We calculated mean nearest-neighbour distance and density for 10 crystals of four elements with PBEsol, using VASP 6.6.1. The table gives the results. The mean atomic mass is not a calculated result but follows from the formula.

| crystal | structure | mean atomic mass (u) | mean nearest-neighbour distance (Å) | density (g/cm³) |
|---|---|---|---|---|
| Ca2ScVO6 | I4/m | 27.2 | 1.996 | 4.0 |
| Na2VMn3O8 | R-3m | 27.8 | 1.970 | 4.3 |
| MgZn2CdO4 | P4mm | 41.4 | 2.031 | 5.1 |
| ZrTi2TaSi4 | Pm | 60.0 | 2.500 | 6.5 |
| MgZnCd4N4 | P4/nmm | 59.5 | 2.092 | 6.7 |
| BaHfAg2O4 | C2/m | 74.4 | 2.101 | 7.0 |
| Ge2SnPb2C | Imm2 | 115.1 | 2.498 | 7.4 |
| MnAl4FeMo6 | I4mm | 66.2 | 2.588 | 7.7 |
| Hf4Al6CuAu | C2/m | 94.7 | 2.699 | 9.5 |
| ScRh6Te2C2 | Pm | 85.6 | 2.164 | 9.5 |

The mean nearest-neighbour distance ranges from 1.970 Å for Na2VMn3O8 to 2.699 Å for Hf4Al6CuAu. In most cases, the mean nearest-neighbour distance increases as the density does. BaHfAg2O4 departs from this. Its density is higher than that of ZrTi2TaSi4 (7.0 g/cm³ against 6.5 g/cm³), yet its mean nearest-neighbour distance is smaller (2.101 Å against 2.500 Å).